Consider the 14 crystals that contain phosphorus in the table below, whose mean nearest-neighbour distance, density and minimum direct gap have been obtained from LDA calculations run in CP2K 2026.2. Only the mean atomic mass does not stem from the calculations, since the formula already determines it.

| crystal | structure | mean nearest-neighbour distance (Å) | density (g/cm³) | mean atomic mass (u) | minimum direct gap (eV) |
|---|---|---|---|---|---|
| Mg2PCl | P-6m2 | 2.59 | 2.12 | 28.8 | 0.71 |
| B4PN3 | Pmm2 | 1.50 | 2.34 | 14.5 | 1.19 |
| AlBP2 | P-4m2 | 2.10 | 2.70 | 24.9 | 0.59 |
| Ca3PN | Pm-3m | 2.51 | 2.75 | 33.0 | 0.55 |
| AlB3P4 | Amm2 | 2.01 | 2.83 | 22.9 | 0.42 |
| Al5InP6 | C222 | 2.36 | 2.91 | 36.3 | 1.54 |
| Al3InP4 | Amm2 | 2.37 | 3.14 | 40.0 | 1.37 |
| Al6As3P2N | P3m1 | 2.26 | 3.31 | 38.6 | 0.25 |
| Al6Sb2As3P | Pmm2 | 2.48 | 3.84 | 55.1 | 0.90 |
| GaBP2 | P-4m2 | 2.09 | 3.89 | 35.6 | 0.60 |
| AlIn2AsP2 | I-4m2 | 2.47 | 4.55 | 65.6 | 0.84 |
| GaIn2AsP2 | P3m1 | 2.45 | 5.03 | 72.7 | 0.32 |
| Ga3As2P | I-4m2 | 2.39 | 5.06 | 65.0 | 0.83 |
| Ga2PN | P-4m2 | 2.09 | 5.06 | 46.1 | 0.53 |

The minimum direct gap ranges from 0.25 eV for Al6As3P2N up to 1.54 eV for Al5InP6. No clear connection between the minimum direct gap and the density can be read from these values.

If we split the table, the 4 crystals that contain indium come to a mean minimum direct gap of 1.02 eV, and the remaining ones to 0.66 eV. The crystals AlBP2 and GaBP2 have nearly the same minimum direct gap, 0.59 eV and 0.60 eV, yet their density differs clearly: 2.70 g/cm³ against 3.89 g/cm³. We should expect the volumes from LDA to be slightly too small and the densities correspondingly slightly too high.